This table collects the volume per atom and maximum zone-centre phonon frequency without LO shift of 14 crystals that contain oxygen. Each value was calculated in the chgnet package with CHGNet 0.3.0.

```
crystal                    volume per atom (Å³)  max. phonon at Γ, no LO shift (cm⁻¹)
WPbO5 (I4mm)                             20.307                                 932.6
SrZrO3 (P4mm)                            14.910                                 549.8
Nb2O5 (Pmmn)                             14.621                                 864.8
Re2MoO9 (P4/mmm)                         13.841                                 606.8
SrCaSn2O6 (P4/mmm)                       13.709                                 742.5
Hf2TiMoO8 (P2)                           13.389                                 698.5
Sr3HfTi2O9 (P4/mmm)                      12.967                                 786.6
SrCaZrCrO6 (Pmmm)                        12.926                                 850.0
FeSbO3 (R3c)                             12.898                                 660.1
Ca2NbMnO6 (P4/mmm)                       12.702                                 620.5
SrTiO3 (cubic perovskite)                12.269                                 480.8
MnFeBi2O6 (P4/mmm)                       12.102                                 581.1
La2AlFeO6 (R-3)                          11.818                                 737.3
Li2NbSbO6 (R-3)                          10.980                                 807.7
```

The largest volume per atom in the table belongs to WPbO5 (20.307 Å³), the smallest to Li2NbSbO6 (10.980 Å³). Here the volume per atom varies without clear regard to the maximum zone-centre phonon frequency without LO shift.